Values for maximum atomic spin moment, maximum shift of a host atom and outward shift of the neighbours of 8 point defects in crystals that contain yttrium come from PBEsol calculations run in VASP.

| crystal | crystal structure | defect | max. spin moment of an atom (μB) | max. shift of a host atom (Å) | mean outward shift of neighbours (Å) |
|---|---|---|---|---|---|
| LaYTa2O8 | C2 | Ta vacancy (site 1 of 2), cell of 23 atoms | 0.88 | 0.41 | 0.28 |
| LaYNb2O8 | C2 | Nb vacancy (site 2 of 2), cell of 23 atoms | 0.85 | 0.45 | 0.32 |
| YScO3 | C2/m | Sc vacancy, cell of 29 atoms | 0.42 | 0.99 | 0.31 |
| YGaN2 | P-4m2 | Y vacancy, cell of 31 atoms | 0.41 | 0.33 | 0.15 |
| YScNb2O8 | P2 | Y-on-Nb antisite (6-fold site), cell of 24 atoms | 0.25 | 0.68 | 0.25 |
| LaYO3 | P3m1 | La vacancy, cell of 29 atoms | 0.24 | 0.64 | 0.30 |
| Y2O3 | P6/mmm | Y vacancy, cell of 29 atoms | 0.17 | 0.27 | 0.14 |
| Y3SiF5 | P-62m | Y vacancy, cell of 26 atoms | 0.09 | 1.79 | 0.90 |

The maximum shift of a host atom ranges from 0.27 Å for the Y vacancy in Y2O3 to 1.79 Å for the Y vacancy in Y3SiF5. Where the outward shift of the neighbours is larger, the maximum shift of a host atom is mostly larger as well. One exception is the Nb vacancy in LaYNb2O8. Its outward shift of the neighbours is larger than that of the Y-on-Nb antisite in YScNb2O8 (0.32 Å vs 0.25 Å), but its maximum shift of a host atom is smaller (0.45 Å vs 0.68 Å).